For 10 point defects in crystals that contain aluminium, the table gives the maximum shift of a host atom, outward shift of the neighbours and defect formation energy. The calculations used PET-OMat-S as implemented in UPET.

```
crystal	crystal structure	defect	max. shift of a host atom (Å)	mean outward shift of neighbours (Å)	defect formation energy (eV)
Al6Ag	C2/m	Al-on-Ag antisite, cell of 28 atoms	0.041	-0.025	-0.022
Y3Sc2Al3O12	Ia-3d	Y-on-Sc antisite, cell of 80 atoms	0.111	0.106	0.479
Al4CuPtIr2	Pm	Cu-on-Pt antisite, cell of 32 atoms	0.074	-0.025	1.136
TaNbAl6	C2/m	Nb-on-Al antisite (next to 8 Al, 1 Nb and 3 Ta), cell of 24 atoms	0.062	-0.003	1.269
ThAl3	P6_3/mmc	Th-on-Al antisite, cell of 24 atoms	0.270	0.071	1.377
Al2Ru	Fddd	Al vacancy, cell of 23 atoms	0.260	-0.074	2.186
Al2GaSb3	Cm	Al vacancy (site 1 of 3), cell of 35 atoms	0.297	-0.277	2.219
Al2In3As3P2	R3m	Al-on-P antisite (site 2 of 2), cell of 30 atoms	0.227	0.113	2.794
Al3GaP4	Cm	Ga-on-P antisite (site 2 of 4), cell of 32 atoms	0.157	0.135	3.283
LiAlSn2O6	R3	Li-on-Sn antisite (site 1 of 2), cell of 40 atoms	0.384	0.096	4.577
```

In general, a larger maximum shift of a host atom goes with a higher defect formation energy, with some exceptions. The tendency does not hold for the Th-on-Al antisite in ThAl3 and the Ga-on-P antisite in Al3GaP4. Although the maximum shift of a host atom of the Th-on-Al antisite in ThAl3 is larger (0.270 Å against 0.157 Å), its defect formation energy is lower (1.377 eV against 3.283 eV). The maximum shift of a host atom is largest for the Li-on-Sn antisite in LiAlSn2O6 and smallest for the Al-on-Ag antisite in Al6Ag.

The defects carry no charge. Their energies refer to atoms exchanged with the pure elements.